Crystals of two elements: Fermi velocities

The values of Fermi velocities shown here for 18 crystals of two elements were obtained from calculations with LDA (VWN), run in FLEUR. All crystals were first relaxed with PBE, and the calculations were then performed on the relaxed structures. The mean atomic mass in the table comes from the formula of each crystal rather than from the calculations.

| crystal | structure | mean atomic mass (u) | mean Fermi velocity (×10⁵ m/s) |
|---|---|---|---|
| InAs | rock salt | 95 | 8.23 |
| LaTe | rock salt | 133 | 5.96 |
| MnAl | P4/mmm | 41 | 4.49 |
| AlAg | WC type | 67 | 9.81 |
| GaAs | NiAs type | 72 | 8.04 |
| GeSb | NiAs type | 97 | 8.29 |
| GaSb | P4/mmm | 96 | 9.87 |
| Cu2Pt | CdI2 type | 107 | 8.02 |
| PdSb | NiAs type | 114 | 7.59 |
| Zn3Au | Cu3Au type | 98 | 12.03 |
| HfN | rock salt | 96 | 10.70 |
| LaO | rock salt | 77 | 6.69 |
| FeS | zinc blende | 44 | 3.60 |
| GaP | P4/mmm | 50 | 10.95 |
| NiCu | WC type | 61 | 3.28 |
| Ag3Au | Cu3Au type | 130 | 10.41 |
| InAg3 | Cu3Au type | 110 | 12.14 |
| La3Sn | Cu3Au type | 134 | 3.08 |

Of all the entries, InAg3 reaches the highest Fermi velocity and La3Sn the lowest, with 12.14 ×10⁵ m/s and 3.08 ×10⁵ m/s respectively. Within this set, there is no evident tendency linking mean atomic mass with Fermi velocity. Among the 3 crystals that contain silver, the Fermi velocity averages 10.79 ×10⁵ m/s. For the remaining crystals, the average is 7.39 ×10⁵ m/s. GeSb and Zn3Au have nearly the same mean atomic mass (97 u and 98 u), yet their Fermi velocities differ clearly: 8.29 ×10⁵ m/s and 12.03 ×10⁵ m/s.